We look at 15 crystals that contain magnesium. Their maximum zone-centre phonon frequency without LO shift, mean nearest-neighbour distance and minimum optical phonon frequency were calculated with PET-MAD-S 1.6. The code was UPET.

```
crystal           structure  max. phonon at Γ, no LO shift (cm⁻¹)  mean nearest-neighbour distance (Å)  min. optical phonon at Γ (cm⁻¹)
MgSiN2                  R3m                               1070.15                               1.7798                            226.3
Mg2Sb          antifluorite                                199.80                               2.9651                            180.1
Mg2SeS                P-4m2                                329.32                               2.4941                            109.6
LiMgAuSn              F-43m                                309.22                               2.8628                            104.6
MgGeSe2                P3m1                                228.46                               2.6434                             82.3
Mg2SeS               Pmn2_1                                348.08                               2.4819                             69.0
BaMgI2F2                 Cm                                454.92                               2.4188                             35.0
Mg2Hg4Te3S3            P3m1                                346.95                               2.6427                             14.9
Ba3Mg2Zr3Sb10          Amm2                                259.14                               2.9917                            -28.1
MgZnGa                I-4m2                                250.46                               2.5935                            -32.1
Mg2AlTlCl8             Cmmm                                510.55                               2.3721                            -43.6
MgCuHg                 Imma                                252.96                               2.7010                            -47.4
Mg6Te5Se               Cmmm                                211.77                               2.8720                            -69.1
MgGe2SnSb4               Cm                                222.80                               2.8409                            -81.3
MgCdW2O6                 R3                                739.08                               2.0246                           -173.3
```

The highest minimum optical phonon frequency in the table belongs to MgSiN2. The lowest belongs to MgCdW2O6. Knowing the minimum optical phonon frequency of a crystal here does not help to guess its maximum zone-centre phonon frequency without LO shift.

A negative frequency in this table is not a real negative value. It stands for an imaginary frequency. So the structure, in this form, is not stable.